### Computed Poisson's ratio, bulk modulus, effective electron mass and longitudinal speed of sound across crystals that contain gallium

Using VASP with LDA, we obtained the Poisson's ratio, bulk modulus, effective electron mass and longitudinal speed of sound of 8 crystals that contain gallium, listed below.

```
crystal            Poisson's ratio  bulk modulus (GPa)  electron mass (mₑ)  longitudinal speed of sound (km/s)
YScGaInN4 (P2/m)              0.32              200.39                0.47                                6.84
ScAlGaN3 (P3m1)               0.24              246.72                0.46                                9.14
Sc5GaN6 (P-62m)               0.33              184.32                0.42                                8.18
YAlGa2N4 (P2/m)               0.26              193.03                0.39                                7.35
ScAlGaInO6 (R3)               0.31              216.19                0.35                                7.73
Ga2AsP (P3m1)                 0.25               81.83                0.17                                5.51
Al2GaIn3N6 (P31m)             0.30              169.64                0.14                                6.75
GaIn2P3 (Imm2)                0.28               76.34                0.07                                5.22
```

As a general tendency, the bulk modulus is higher in crystals whose effective electron mass is larger. An exception appears for Sc5GaN6 and ScAlGaInO6, where Sc5GaN6 has the larger effective electron mass (0.42 mₑ against 0.35 mₑ) but a lower bulk modulus (184.32 GPa against 216.19 GPa). The mean effective electron mass comes to 0.42 mₑ across the 4 crystals that contain scandium, and to 0.19 mₑ across the others. YScGaInN4 shows the largest effective electron mass in the table, at 0.47 mₑ, while GaIn2P3 shows the smallest, at 0.07 mₑ.